This table holds minimum optical phonon frequency and band gap of 6 crystals of space group Pnma, each computed with PBEsol using the unnamed plane-wave code.

| crystal | min. optical phonon at Γ (cm⁻¹) | band gap (eV) |
|---|---|---|
| YTa3O9 | 42.51 | 2.8 |
| TaVIr | 70.89 | 0.0 |
| PtGe | 48.41 | 0.0 |
| ScTa3O9 | 41.11 | 2.7 |
| LaTa3O9 | 26.60 | 2.8 |
| CuPSe | 45.06 | 0.0 |

Crystals with a higher minimum optical phonon frequency mostly have a smaller band gap. Not every pair follows this. For YTa3O9 the minimum optical phonon frequency is 42.51 cm⁻¹, for ScTa3O9 it is 41.11 cm⁻¹, yet the band gap of YTa3O9, at 2.8 eV, is larger than the 2.7 eV of ScTa3O9.

The minimum optical phonon frequency spans 26.60 cm⁻¹ (LaTa3O9) to 70.89 cm⁻¹ (TaVIr). Along ScTa3O9 41.11 cm⁻¹, YTa3O9 42.51 cm⁻¹, LaTa3O9 26.60 cm⁻¹, one element moves down its group, but the minimum optical phonon frequency neither rises nor falls all the way.